### Calculated density of states near the Fermi level and work function of films with (110) faces

The density of states near the Fermi level and work function of 9 films with (110) faces were calculated with LDA in GPAW and are tabulated below. Structural relaxation preceded the calculations and was done with r2SCAN.

| crystal | crystal structure | film | DOS within 0.2 eV of the Fermi level (states/eV per atom) | work function (eV) |
|---|---|---|---|---|
| HfNbC2(110) | P4/mmm | 9.1 Å | 0.2 | 3.9 |
| ScH2(110) | fluorite | 10.0 Å | 0.3 | 2.6 |
| TaC(110) | zinc blende | 13.6 Å | 0.4 | 4.4 |
| AuSn(110) | CsCl type | 7.4 Å | 0.5 | 4.7 |
| Al3Ru2(110) | I4/mmm | 6.5 Å | 0.6 | 4.8 |
| TiRu(110) | CsCl type | 12.9 Å | 0.6 | 4.7 |
| NiIrSiGe(110) | Pmm2 | 4.5 Å | 0.6 | 5.2 |
| AlRu(110) | CsCl type | 16.8 Å | 0.9 | 5.0 |
| Ta2NbIr(110) | Heusler | 6.8 Å | 1.0 | 4.8 |

Ta2NbIr(110) has the highest density of states near the Fermi level in the table, at 1.0 states/eV per atom, and HfNbC2(110) the lowest, at 0.2 states/eV per atom. The density of states near the Fermi level broadly follows the work function: crystals whose work function is larger mostly have a higher density of states near the Fermi level. Although the work function of NiIrSiGe(110) is larger than that of Ta2NbIr(110) (5.2 eV against 4.8 eV), its density of states near the Fermi level is lower (0.6 states/eV per atom against 1.0 states/eV per atom).